Crystals that contain sulfur: density and mean nearest-neighbour distance

The density and mean nearest-neighbour distance of 14 crystals that contain sulfur were calculated with VASP 6.6.1 at the PBEsol level and are collected in the table. The mean atomic mass column is derived from the formula and is not a result of the runs.

| crystal | structure | density (g/cm³) | mean nearest-neighbour distance (Å) | mean atomic mass (u) |
|---|---|---|---|---|
| Mg2Pb4TeSe4S | Amm2 | 7.0 | 2.77 | 112.7 |
| MgPb7S8 | P2/m | 7.3 | 2.83 | 108.2 |
| PbSnS2 | Cm | 6.6 | 2.88 | 97.5 |
| Cd6TeSe3S2 | P31m | 5.5 | 2.59 | 91.9 |
| ZrHfTeSeS2 | C2 | 4.7 | 2.47 | 90.1 |
| Ag3SBr | Fmm2 | 6.8 | 2.51 | 87.1 |
| ZnPbS2 | P-6m2 | 5.5 | 2.66 | 84.2 |
| Zn3CdTe2S2 | Cmm2 | 5.3 | 2.45 | 78.5 |
| Li2Tl2SnS4 | Ibam | 5.3 | 2.59 | 74.4 |
| NaInTeS | I2_12_12_1 | 4.0 | 2.63 | 74.4 |
| BaCrS2 | P4/nmm | 4.6 | 2.54 | 63.4 |
| GaCdCuS3 | Cm | 4.7 | 2.31 | 57.0 |
| HfTi3S8 | C2/m | 4.2 | 2.38 | 48.2 |
| MnCr4FeS8 | F-43m | 4.0 | 2.32 | 41.1 |

On the whole, the mean nearest-neighbour distance is larger where the mean atomic mass is higher. One exception is ZrHfTeSeS2, whose mean atomic mass of 90.1 u is higher than the 74.4 u of NaInTeS, whilst its mean nearest-neighbour distance, 2.47 Å, is smaller than 2.63 Å. The largest mean nearest-neighbour distance belongs to PbSnS2 (2.88 Å), the smallest mean nearest-neighbour distance to GaCdCuS3 (2.31 Å).